# Calculated work function and mean nearest-neighbour distance for a set of films with (001) faces that contain silver

The work function and mean nearest-neighbour distance shown below for 12 films with (001) faces that contain silver were calculated with PBEsol, with every run done in the unnamed code.

```
crystal          crystal structure                     film  work function (eV)  mean nearest-neighbour distance (Å)
Cu2Ag2SnSb(001)                  –  13 Å, Sb at the surface                 4.7                                 2.69
Cu4AgAs3S4(001)                  –  11 Å, Ag at the surface                 4.5                                 2.24
AlAg8(001)                  I4/mmm                    4.1 Å                 4.5                                 2.75
V8Ag5Pd5(001)                    –   7 Å, Ag at the surface                 4.4                                 2.50
Ag(001)                        fcc                   10.1 Å                 4.3                                 2.84
Al2In3Ag2(001)                   –   7 Å, Al at the surface                 4.3                                 2.83
In3Ag2Au2(001)                   –   7 Å, Au at the surface                 4.2                                 2.73
In5Ag2(001)                      –   7 Å, In at the surface                 4.2                                 2.92
ZrAg(001)                   P4/nmm                   19.6 Å                 4.1                                 2.87
In3Ag2Sn2(001)                   –   7 Å, Sn at the surface                 4.0                                 2.93
ZrHfAg(001)                      –  12 Å, Hf at the surface                 3.9                                 2.94
Zr2Ag(001)                  I4/mmm                    6.0 Å                 3.8                                 2.94
```

In this set, a larger mean nearest-neighbour distance generally comes with a smaller work function, although the relation is not strict. The rule does not hold for every pair. Although Ag(001) has the larger mean nearest-neighbour distance (2.84 Å, compared with 2.73 Å for In3Ag2Au2(001)), its work function of 4.3 eV is larger than the 4.2 eV of In3Ag2Au2(001).